### Crystals that contain scandium: transverse speed of sound and Poisson's ratio

Here are 11 crystals that contain scandium. The transverse speed of sound and Poisson's ratio in each row come from PET-OMAD-S calculations run in UPET.

| crystal | transverse speed of sound (km/s) | Poisson's ratio |
|---|---|---|
| Sc4Ga3PN8 (Pm) | 3.331 | 0.3491 |
| MgScAu2 (Heusler) | 1.895 | 0.3311 |
| Sc3AlN4 (P-6m2) | 4.641 | 0.3008 |
| Sc3AlGa2N6 (C2/m) | 4.707 | 0.2790 |
| NaLiSc2Te4 (P4/mmm) | 2.347 | 0.2619 |
| YScInN3 (Imm2) | 3.961 | 0.2559 |
| Y2ScAlN4 (Cmmm) | 4.738 | 0.2266 |
| Sc2AlInN4 (P4/mmm) | 4.881 | 0.2262 |
| YSc2AlN4 (C2/m) | 5.162 | 0.2246 |
| Sc6GaN7 (R-3m) | 5.207 | 0.2245 |
| Sc3SnC (Pm-3m) | 4.111 | 0.1831 |

Crystals with a higher transverse speed of sound mostly have a lower Poisson's ratio. Compare Y2ScAlN4 and Sc3SnC. The transverse speed of sound of Y2ScAlN4 is higher, 4.738 km/s against 4.111 km/s, but its Poisson's ratio is higher: 0.2266 against 0.1831. Another pair that does not fit is Sc3AlN4 and NaLiSc2Te4. With 4.641 km/s against 2.347 km/s, Sc3AlN4 has the higher transverse speed of sound. Its Poisson's ratio, however, is higher: 0.3008 for Sc3AlN4 against 0.2619 for NaLiSc2Te4. The Poisson's ratio ranges from 0.1831 for Sc3SnC up to 0.3491 for Sc4Ga3PN8.